Crystals that contain oxygen and their maximum atomic spin moments

We calculated maximum atomic spin moments for 12 crystals that contain oxygen with SCAN, using VASP, and put the results in the table below. The geometries come from an earlier relaxation with PBEsol. Just to be clear, the mean atomic mass comes from the formula, not from the calculations.

\begin{tabular}{lrr}
\hline
crystal & max. spin moment of an atom (μB) & mean atomic mass (u) \\
\hline
TiVO4 (I-4m2) & 1.03 & 27.13 \\
TiGaO3 (R3c) & 0.88 & 33.12 \\
NiO (R-3m) & 1.57 & 37.35 \\
Sr3VMnO8 (R3m) & 1.64 & 38.21 \\
SrCaRu2O6 (Amm2) & 1.43 & 42.58 \\
La2AlFeO6 (P4/mmm) & 3.81 & 45.66 \\
PrVO3 (cubic perovskite) & 2.17 & 47.97 \\
NdCrO3 (cubic perovskite) & 2.85 & 48.85 \\
KSmO2 (P6\_3/mmc) & 4.92 & 55.36 \\
Ba3Mn2IrO9 (R3m) & 2.61 & 57.21 \\
RuSnPb2O6 (I4/m) & 0.00 & 73.02 \\
Ce2AsO2 (I4/mmm) & 0.53 & 77.43 \\
\hline
\end{tabular}

Of all the crystals listed, KSmO2 comes out with the largest maximum atomic spin moment, 4.92 μB, while RuSnPb2O6 has the smallest, 0.00 μB. Sorting by maximum atomic spin moment doesn't put mean atomic mass in any recognisable order here.